**Calculated minimum direct gap and electron affinity for films with (010) faces**

Below are the minimum direct gap and electron affinity of 7 films with (010) faces. All values come from BLYP calculations run in SIESTA. All structures had previously been relaxed with r2SCAN.

```
crystal      crystal structure    film  minimum direct gap (eV)  electron affinity (eV)
Au2O3(010)                Fdd2   6.4 Å                     0.22                     6.2
In2O3(010)                Pbcn   8.3 Å                     0.38                     5.6
Ta2O5(010)                Cmmm  13.0 Å                     1.97                     4.2
NaNO2(010)                Imm2  10.8 Å                     2.03                     3.9
BiSI(010)                 Pnma   4.2 Å                     2.23                     3.7
TiO2(010)                 Pbca   9.2 Å                     2.57                     5.0
TaInO4(010)               P2/c  11.6 Å                     3.20                     3.6
```

There is an inverse tendency: where the electron affinity is larger, the minimum direct gap is usually smaller. TiO2(010) is an exception to this: its electron affinity is larger than that of NaNO2(010) (5.0 eV against 3.9 eV), yet its minimum direct gap is larger (2.57 eV against 2.03 eV).